Density, formation energy and mean nearest-neighbour distance of crystals that contain aluminium

Listed below are 14 crystals that contain aluminium together with their density, formation energy and mean nearest-neighbour distance. The values come from r2SCAN calculations performed in the unnamed plane-wave code. The mean atomic mass is not a calculated result but follows directly from the chemical formula.

```
crystal      structure  density (g/cm³)  formation energy (eV/atom)  mean atomic mass (u)  mean nearest-neighbour distance (Å)
ZnAlCuBi2         Pmmm            8.225                       0.342                 114.8                                 2.74
Al2CdTe4         P-42m            4.878                      -0.568                  96.7                                 2.68
Al3GaPt2         Pn-3m            8.715                      -0.894                  90.1                                 2.56
Al2CdAg5          Pmm2            8.572                      -0.029                  88.2                                 2.83
GaAlSb2           C222            6.015                       0.081                  85.1                                 2.81
ScAlIn4As5N       P3m1            5.055                      -0.426                  76.7                                 2.45
Al6Cu3PtRu2     P4/mmm            7.786                      -0.588                  62.5                                 2.57
Al6Co2RhRu3       Cmmm            7.494                      -0.735                  57.2                                 2.52
AlGa2In2P5          Cm            4.090                      -0.492                  55.1                                 2.40
Al2In3N5          Imm2            5.853                      -0.651                  46.8                                 1.97
TaAlO4            Pnc2            7.454                      -3.169                  45.3                                 1.89
Al5Ni           I4/mcm            3.462                      -0.251                  32.3                                 2.52
Ti3AlN4           P3m1            4.024                      -1.493                  28.3                                 1.94
Li2ZnAl          F-43m            2.996                      -0.235                  26.6                                 2.67
```

In general, the formation energy rises with the mean nearest-neighbour distance, though not in every case. A case that does not fit is the comparison of Al3GaPt2 (mean nearest-neighbour distance 2.56 Å, formation energy -0.894 eV/atom) with AlGa2In2P5 (mean nearest-neighbour distance 2.40 Å, formation energy -0.492 eV/atom), where the larger mean nearest-neighbour distance is accompanied by a lower formation energy. Another exception concerns Al2CdTe4 and Al5Ni. Although the mean nearest-neighbour distance of Al2CdTe4 (2.68 Å) is larger than that of Al5Ni (2.52 Å), the formation energy of Al2CdTe4 (-0.568 eV/atom) is lower than that of Al5Ni (-0.251 eV/atom).